## Results table: work function and density of states near the Fermi level of films that contain hafnium

Below are 10 films that contain hafnium with their work function and density of states near the Fermi level, as calculated using VASP 6.6.1 with r2SCAN. The crystal structures had been relaxed with PBEsol before these calculations.

| crystal | crystal structure | film | work function (eV) | DOS within 0.2 eV of the Fermi level (states/eV per atom) |
|---|---|---|---|---|
| Hf2VRh(110) | P4/mmm | 6.8 Å | 4.4 | 1.4 |
| Zr5Hf3Ga2(11-20) | – | 8 Å, Ga at the surface | 3.5 | 1.2 |
| Hf3Co2Ge3(001) | Cmcm | 6.6 Å | 4.6 | 0.9 |
| HfRu(110) | – | 11 Å, Hf at the surface | 4.5 | 0.5 |
| HfAs(11-20) | P6_3/mmc | 3.8 Å | 4.6 | 0.5 |
| HfTi2CN2(110) | I4/mmm | 4.4 Å | 2.6 | 0.4 |
| HfWO4(010) | Pmmm | 3.4 Å | 4.7 | 0.4 |
| Hf3Be2Ru5(110) | – | 11 Å, Be at the surface | 4.4 | 0.4 |
| HfAl3(111) | Cu3Au type | 21.1 Å | 4.4 | 0.4 |
| Zr2HfN3(110) | I4/mmm | 9.1 Å | 1.9 | 0.4 |

Work function ranges from 1.9 eV for Zr2HfN3(110) up to 4.7 eV for HfWO4(010). In this set, knowing the work function of a crystal says little about its density of states near the Fermi level.